The table gives calculated values for 8 films with (001) faces. It shows the density of states near the Fermi level and work function. We used PW91 in VASP 6.6.1 for all of them. The crystal structures were relaxed with PBE before these calculations.

| crystal | crystal structure | film | DOS within 0.2 eV of the Fermi level (states/eV per atom) | work function (eV) |
|---|---|---|---|---|
| TiSi2(001) | Cmcm | 12.5 Å | 0.3 | 4.46 |
| Fe2Ni(001) | I4/mmm | 16.6 Å | 0.9 | 4.65 |
| AlNi(001) | Pmmn | 20.4 Å | 0.6 | 3.88 |
| FeB(001) | Pnma | 8.0 Å | 0.7 | 4.76 |
| MgAl2Cu(001) | Cmcm | 10.7 Å | 0.5 | 4.24 |
| TiSe(001) | Pnma | 12.5 Å | 1.2 | 4.03 |
| Co(001) | – | 12 Å, Co at the surface | 1.2 | 4.69 |
| Au(001) | bcc | 5.0 Å | 0.3 | 4.95 |

There is no clear trend between work function and density of states near the Fermi level in this set of crystals. In the table, the work function ranges from 3.88 eV for AlNi(001) to 4.95 eV for Au(001). So Au(001) has the largest work function and AlNi(001) the smallest work function.